For 9 crystals of the Cu3Au type, we calculated lattice parameter a, elastic constant C12 and elastic constant C11 with r2SCAN as implemented in VASP 6.6.1, and the results are collected below.

| crystal | a (Å) | C12 (GPa) | C11 (GPa) |
|---|---|---|---|
| La3Mg | 5.14 | 19.1 | 52.24 |
| YPb3 | 4.86 | 52.3 | 59.25 |
| Mg3Bi | 4.57 | 38.1 | 54.35 |
| Mg3P | 4.21 | 45.5 | 70.43 |
| TaAg3 | 4.13 | 139.3 | 131.64 |
| ScAl3 | 4.09 | 44.4 | 193.98 |
| NiAu3 | 3.98 | 161.0 | 183.11 |
| Ni3Pt | 3.62 | 177.8 | 324.61 |
| NbCo3 | 3.61 | 184.9 | 402.54 |

For most of these crystals, a larger lattice parameter a goes along with a lower elastic constant C12. The tendency does not hold for YPb3 and ScAl3. The lattice parameter a is 4.86 Å for YPb3 and 4.09 Å for ScAl3, while the elastic constant C12 is 52.3 GPa and 44.4 GPa respectively, so the elastic constant C12 of YPb3 is higher. TaAg3 and ScAl3 have nearly the same lattice parameter a (4.13 Å and 4.09 Å), but clearly different elastic constants C12: 139.3 GPa against 44.4 GPa.